# Table of Fermi velocity, formation energy and degree of spin polarisation near the Fermi level for crystals that contain manganese

I have now computed Fermi velocity, formation energy and degree of spin polarisation near the Fermi level for 10 crystals that contain manganese with r2SCAN, running GPAW 26.7.0, and the results are collected in the following table. The column of mean atomic mass is derived from the formula of each crystal rather than calculated.

```
crystal             mean Fermi velocity (×10⁵ m/s)  mean atomic mass (u)  formation energy (eV/atom)  degree of spin polarisation (%)
Mn3Pb (Cu3Au type)                           3.163                 93.00                        0.20                             68.6
MnRu (Imma)                                  3.510                 78.00                        0.00                             20.3
Mn2CoPt (P4/mmm)                             3.912                 90.97                       -0.42                             68.5
MnPt3 (Cu3Au type)                           4.531                160.04                       -0.49                             17.4
MnAl2 (P4/mmm)                               5.236                 36.30                       -0.17                             23.7
MnSi2 (fluorite)                             5.962                 37.04                       -0.02                             37.2
MnPd2Sn (Heusler)                            8.326                 96.62                       -0.52                              9.0
MnAg3 (Cu3Au type)                           9.121                 94.64                        0.08                             30.1
MnPt (P4/mmm)                                9.740                125.01                       -0.70                              4.7
MnAu2Sn (Heusler)                           10.027                141.90                       -0.12                             35.7
```

As far as I can see, the degree of spin polarisation near the Fermi level tends to follow the formation energy: where the formation energy is higher, the degree of spin polarisation near the Fermi level is usually higher too. The trend does not hold for MnRu and Mn2CoPt. Although the formation energy of MnRu is higher (0.00 eV/atom compared with -0.42 eV/atom), its degree of spin polarisation near the Fermi level of 20.3 % is lower than the 68.5 % of Mn2CoPt. I see a further case with MnAg3 and MnSi2: MnAg3 has the higher formation energy (0.08 eV/atom, compared with -0.02 eV/atom for MnSi2), but its degree of spin polarisation near the Fermi level is lower, at 30.1 % against 37.2 %. Among these results, MnPt has the lowest degree of spin polarisation near the Fermi level (4.7 %) and Mn3Pb the highest degree of spin polarisation near the Fermi level (68.6 %).